Crystals that contain silicon: formation energy, density and mean nearest-neighbour distance

We calculated the formation energy, density and mean nearest-neighbour distance of 11 crystals that contain silicon with MACE-MPA-0. The calculations used MACE 0.3.16. The table gives the results. The mean atomic mass is not a calculated result. It follows from the formula.

| crystal | mean atomic mass (u) | formation energy (eV/atom) | density (g/cm³) | mean nearest-neighbour distance (Å) |
|---|---|---|---|---|
| SiGe2SnS5 (Cm) | 50 | -0.2540 | 3.72 | 2.37 |
| Co5Si3Ge2 (P4/mmm) | 52 | -0.2761 | 7.85 | 2.40 |
| Ni2PtRuSi2Ge2 (P1) | 77 | -0.4590 | 8.96 | 2.38 |
| Hg3SiO5 (P4/nmm) | 79 | -1.1779 | 9.06 | 1.95 |
| Zr3SiO8 (P2/m) | 36 | -3.1976 | 4.97 | 1.98 |
| ZrHf2NbSi4 (Pmmm) | 82 | -0.4378 | 7.80 | 2.68 |
| Si3GeO8 (P-4) | 24 | -2.6759 | 2.47 | 1.64 |
| Hf2ZnSi (P4/mmm) | 113 | -0.3348 | 10.63 | 2.84 |
| SiGe7 (Amm2) | 67 | 0.0045 | 4.86 | 2.44 |
| SiGeSnN4 (Pm) | 39 | -0.2943 | 4.92 | 1.81 |
| YNi2Si2 (I4/mmm) | 52 | -0.8633 | 5.73 | 2.47 |

For density, Hf2ZnSi stands at the top with 10.63 g/cm³. Si3GeO8 stands at the bottom with 2.47 g/cm³. In most cases, a higher mean atomic mass goes with a higher density. Compare SiGe2SnS5 with Zr3SiO8. The mean atomic mass of SiGe2SnS5 is higher, at 50 u against 36 u. But its density is lower, at 3.72 g/cm³ against 4.97 g/cm³. Although the atoms of SiGe2SnS5 are heavier on average, SiGe2SnS5 has the lower density. Its atoms occupy more space, 22.4 Å³ against 12.0 Å³ for Zr3SiO8. This fully explains the difference.